## Crystals of space group I4/mmm, volume per atom, density of states near the Fermi level and Fermi velocity from calculation

We report calculated volume per atom, density of states near the Fermi level and Fermi velocity for 16 crystals of space group I4/mmm. Calculations used LDA in VASP. Mean atomic masses are derived from the formulae and do not result from the calculations.

| crystal | volume per atom (Å³) | mean atomic mass (u) | DOS within 0.2 eV of the Fermi level (states/eV per atom) | mean Fermi velocity (×10⁵ m/s) |
|---|---|---|---|---|
| PdBi2 | 23.56 | 174.79 | 0.395 | 9.0 |
| Zr2Cu | 18.22 | 82.00 | 0.578 | 4.2 |
| Ga | 17.01 | 69.72 | 0.373 | 16.5 |
| Au | 16.73 | 196.97 | 0.282 | 13.9 |
| TaGe3 | 16.62 | 99.71 | 0.687 | 5.5 |
| NbW2 | 16.00 | 153.53 | 0.389 | 8.5 |
| TaW2 | 15.94 | 182.88 | 0.360 | 8.8 |
| Ti3Ga | 15.20 | 53.33 | 0.922 | 2.6 |
| Ta2CuIr | 14.84 | 154.42 | 0.721 | 4.6 |
| TaSi2 | 14.26 | 79.04 | 0.275 | 7.7 |
| PtRh3 | 13.62 | 125.95 | 1.408 | 4.2 |
| AlCuPd2 | 13.09 | 75.84 | 0.228 | 10.2 |
| LaO2 | 12.89 | 56.97 | 0.372 | 5.7 |
| CuRh2 | 12.63 | 89.79 | 1.346 | 3.3 |
| VSi2 | 12.34 | 35.70 | 0.399 | 5.0 |
| HfH2 | 8.29 | 60.17 | 0.164 | 5.1 |

In most cases the density of states near the Fermi level is lower where the Fermi velocity is higher. Compared with HfH2, PdBi2 has a higher Fermi velocity (9.0 ×10⁵ m/s against 5.1 ×10⁵ m/s), while its density of states near the Fermi level is higher (0.395 states/eV per atom against 0.164 states/eV per atom). A second exception is Ga against TaSi2: the Fermi velocity of Ga is higher (16.5 ×10⁵ m/s against 7.7 ×10⁵ m/s), yet its density of states near the Fermi level is higher (0.373 states/eV per atom against 0.275 states/eV per atom). The density of states near the Fermi level ranges from 0.164 states/eV per atom for HfH2 to 1.408 states/eV per atom for PtRh3. The densities reported here are likely slightly high, since LDA usually gives volumes slightly below measured ones.